Below are 14 crystals that contain selenium. Their formation energy, volume per atom and density come from SevenNet-0+D3(BJ) calculations carried out in SevenNet. Unlike the other columns, the mean atomic mass comes directly from the formula, not from the calculations.

\begin{tabular}{lrrrr}
\hline
crystal & formation energy (eV/atom) & volume per atom (Å³) & mean atomic mass (u) & density (g/cm³) \\
\hline
Al4TeSeS2 (P3m1) & -0.636 & 23.98 & 47 & 3.277 \\
MgMnSe2 (P-4m2) & -0.815 & 25.37 & 59 & 3.881 \\
WMo3Se2S6 (Imm2) & -0.948 & 17.86 & 68 & 6.368 \\
CdSe3C (R-3c) & 0.185 & 23.06 & 72 & 5.203 \\
ZnIn2Se2S2 (Cmm2) & -0.649 & 25.33 & 74 & 4.843 \\
Ga7InSe8 (P3m1) & -0.561 & 25.40 & 77 & 5.046 \\
La2SeO2 (P-3m1) & -3.215 & 20.34 & 78 & 6.348 \\
In4TeSeS2 (R3m) & -0.466 & 28.58 & 91 & 5.302 \\
Hf3Se2S4 (P-3m1) & -1.587 & 22.21 & 91 & 6.827 \\
Ga3InTe2Se2 (P3m1) & -0.408 & 28.28 & 92 & 5.411 \\
WSe2 (P6\_3/mmc) & -0.649 & 20.19 & 114 & 9.372 \\
HfPtSe4 (P2/m) & -0.814 & 21.69 & 115 & 8.797 \\
BiSbTe2Se (R3m) & -0.235 & 30.86 & 133 & 7.155 \\
Bi2TeSe2 (Cm) & -0.367 & 30.20 & 141 & 7.736 \\
\hline
\end{tabular}

- Among these crystals, WMo3Se2S6 has the smallest volume per atom, 17.86 Å³, while that of BiSbTe2Se is largest, 30.86 Å³.
- Crystals with a larger volume per atom mostly have a higher formation energy as well.
- The tendency does not hold for Ga7InSe8 and CdSe3C. Although Ga7InSe8 has the larger volume per atom, 25.40 Å³ compared with 23.06 Å³, its formation energy of -0.561 eV/atom is lower than the 0.185 eV/atom of CdSe3C.
- Of the crystals listed, 5 contain tellurium. Their mean volume per atom is 28.38 Å³, compared with 22.38 Å³ for the others.
- The volume per atom hardly separates La2SeO2 from WSe2 (20.34 Å³ and 20.19 Å³), while the formation energy does: -3.215 eV/atom for La2SeO2, -0.649 eV/atom for WSe2.